This table contains 6 crystals that contain sodium together with their band gap and maximum atomic spin moment. None of the values were taken from elsewhere, since I calculated all of them with PBE0 in VASP 6.6.1. For the geometry of each crystal I used structures relaxed earlier with r2SCAN.

```
crystal    structure  band gap (eV)  max. spin moment of an atom (μB)
Na3CrF6        P-31c            6.9                             2.855
Na2CrNiF7       Imma            6.1                             2.901
Na3CrCl6       P-31c            5.1                             2.964
Na3CrBr6       P-31c            4.0                             3.061
Na3CrI6        P-31c            2.9                             3.241
NaMnBi        P4/nmm            1.8                             4.339
```

Of all the crystals in the table, NaMnBi has the largest maximum atomic spin moment (4.339 μB) and Na3CrF6 the smallest (2.855 μB). Without exception, the ranking of these crystals by band gap is the reverse of their ranking by maximum atomic spin moment. The crystals Na3CrF6 2.855 μB, Na3CrCl6 2.964 μB, Na3CrBr6 3.061 μB, Na3CrI6 3.241 μB differ only in one element, which moves down a group. Along this series the maximum atomic spin moment increases every time.